The table lists the band gaps of 18 crystals that contain potassium, calculated with r2SCAN in VASP. All structures had been relaxed with PBE prior to these calculations. Unlike the other columns, the mean atomic mass follows from the chemical formula rather than from calculation.

| crystal | band gap (eV) | mean atomic mass (u) |
|---|---|---|
| KYPt2Sb2 (Pmm2) | 0.000 | 127 |
| K5AuSb2 (R-3m) | 1.236 | 79 |
| KLiPdBr4 (Pmmm) | 1.162 | 67 |
| KLaHf2O6 (P4/mmm) | 3.961 | 63 |
| K2Ca2SbAs (P4mm) | 1.901 | 59 |
| K2OsBrCl5 (I4mm) | 0.000 | 58 |
| KScHf2O6 (P4/mmm) | 2.089 | 54 |
| KFeSeS (Cc) | 0.000 | 51 |
| KGdMo2O6 (P4/mmm) | 0.000 | 48 |
| KLaZr2O6 (P4/mmm) | 3.543 | 46 |
| KLiTaNbO6 (R3) | 3.057 | 42 |
| K2La2Ti3O10 (I4/mmm) | 2.479 | 39 |
| KScRu2O6 (Amm2) | 0.000 | 38 |
| KLaTi2O6 (P4/mmm) | 2.215 | 37 |
| K8NbGaO8 (C2/m) | 0.000 | 34 |
| KYTi2O6 (Amm2) | 2.656 | 32 |
| KCoF3 (cubic perovskite) | 0.000 | 31 |
| KNaP2O6 (R3) | 5.057 | 22 |

Along the series KLaTi2O6 2.215 eV, KLaZr2O6 3.543 eV, KLaHf2O6 3.961 eV, the band gap increases at each step down the group. No clear relation between band gap and mean atomic mass is apparent in this set. Mean band gap: 3.050 eV for the 4 crystals that contain lanthanum, 1.226 eV for the rest.

Such calculations give no indication of whether every crystal here can be made. Some are hypothetical.